# Crystals that contain arsenic, with computed effective hole mass and band gap

The table below lists the effective hole mass and band gap of 11 crystals that contain arsenic, as calculated with r2SCAN in VASP 6.6.1. The calculations were performed on structures previously relaxed with PBEsol. The mean atomic mass is not a result of the calculations but follows directly from the chemical formula.

```
crystal           structure  mean atomic mass (u)  hole mass (mₑ)  band gap (eV)
Al3AsP2                  Cc                    36            0.34           1.84
BAs             zinc blende                    43            0.22           1.37
Al12BiSb2As3P6           P1                    49            0.26           0.87
Al3InAs2P2              R3m                    51            0.31           1.70
Al5SbAs3P                Cm                    51            0.36           1.26
PbSbAsO6              P-31c                    56            0.65           2.47
Al5Sb2As2P               Cm                    56            0.35           1.27
Al5Sb2As3                Cm                    60            0.33           1.26
AlGa3Sb2As2           P-4m2                    79            0.12           0.77
PdAs2                  C2/c                    85            0.23           0.53
MnPbAsF              P4/nmm                    89            1.16           0.50
```

When the band gap is compared with the effective hole mass, no consistent pattern is found for these crystals. If the crystals that contain aluminium are taken separately, 7 in number, their mean effective hole mass is found to be 0.30 mₑ, compared with 0.56 mₑ for the remainder.

Whether all of these crystals can actually be made is not shown by calculations of this kind, and some exist only on paper.